**Table of ionisation energy, band gap and electron affinity for films with (001) faces that contain tin**

The following table collects the calculated ionisation energy, band gap and electron affinity of 7 films with (001) faces that contain tin. The calculations were carried out in SIESTA 5.4.2 at the PBE level. Before these calculations, the structures were relaxed with PBEsol.

<table>
<tr><th>crystal</th><th>crystal structure</th><th>film</th><th>ionisation energy (eV)</th><th>band gap (eV)</th><th>electron affinity (eV)</th></tr>
<tr><td>SiSn(001)</td><td>Pmma</td><td>12.1 Å, H-capped</td><td>4.28</td><td>0.35</td><td>3.94</td></tr>
<tr><td>Na4SnS4(001)</td><td>P-42_1c</td><td>3.5 Å</td><td>5.33</td><td>2.29</td><td>3.04</td></tr>
<tr><td>Na2CdSnS4(001)</td><td>I-42m</td><td>16.4 Å</td><td>6.07</td><td>0.61</td><td>5.46</td></tr>
<tr><td>SnF2(001)</td><td>P2_12_12_1</td><td>16.5 Å</td><td>5.52</td><td>3.51</td><td>2.01</td></tr>
<tr><td>SnSO(001)</td><td>P2_13</td><td>8.6 Å</td><td>5.88</td><td>0.71</td><td>5.17</td></tr>
<tr><td>La2CdSnO6(001)</td><td>P2_1/c</td><td>9.0 Å</td><td>5.46</td><td>2.02</td><td>3.44</td></tr>
<tr><td>ZnSnO3(001)</td><td>C2/m</td><td>7.5 Å</td><td>7.54</td><td>1.83</td><td>5.70</td></tr>
</table>

With respect to the band gap, the extremes are SnF2(001) at 3.51 eV and SiSn(001) at 0.35 eV. The band gap and the electron affinity tend to move in opposite directions across the table. Of ZnSnO3(001) and SiSn(001), it is ZnSnO3(001) that has the larger band gap (1.83 eV, against 0.35 eV for SiSn(001)). Its electron affinity, however, is larger: 5.70 eV against 3.94 eV.